Results for crystals with the Heusler structure that contain molybdenum: maximum zone-centre phonon frequency without LO shift, electron mean free path at 300 K and transverse speed of sound

Listed below are the maximum zone-centre phonon frequency without LO shift, electron mean free path at 300 K and transverse speed of sound of 6 crystals with the Heusler structure that contain molybdenum, as calculated with PBEsol using the unnamed plane-wave code.

\begin{tabular}{lrrr}
\hline
crystal & max. phonon at Γ, no LO shift (cm⁻¹) & electron mean free path at 300 K (nm) & transverse speed of sound (km/s) \\
\hline
TaW2Mo & 224.5 & 18.82 & 2.692 \\
TaWMo2 & 236.1 & 17.75 & 2.920 \\
TaNbMo2 & 248.9 & 16.40 & 2.717 \\
Ti2RuMo & 274.8 & 6.89 & 2.966 \\
Ti2CuMo & 256.8 & 5.52 & 3.030 \\
TiNbMo2 & 274.3 & 5.23 & 2.319 \\
\hline
\end{tabular}

Where the maximum zone-centre phonon frequency without LO shift is higher, the electron mean free path at 300 K is mostly shorter. Counter to this tendency, the electron mean free path at 300 K of Ti2RuMo (6.89 nm) is longer than that of Ti2CuMo (5.52 nm), even though the maximum zone-centre phonon frequency without LO shift of Ti2RuMo is higher (274.8 cm⁻¹ vs 256.8 cm⁻¹). The 3 crystals that contain tantalum have a mean electron mean free path at 300 K of 17.66 nm, whereas the mean for the remaining crystals is 5.88 nm. Of the crystals listed, TaW2Mo has the longest electron mean free path at 300 K (18.82 nm) and TiNbMo2 the shortest electron mean free path at 300 K (5.23 nm).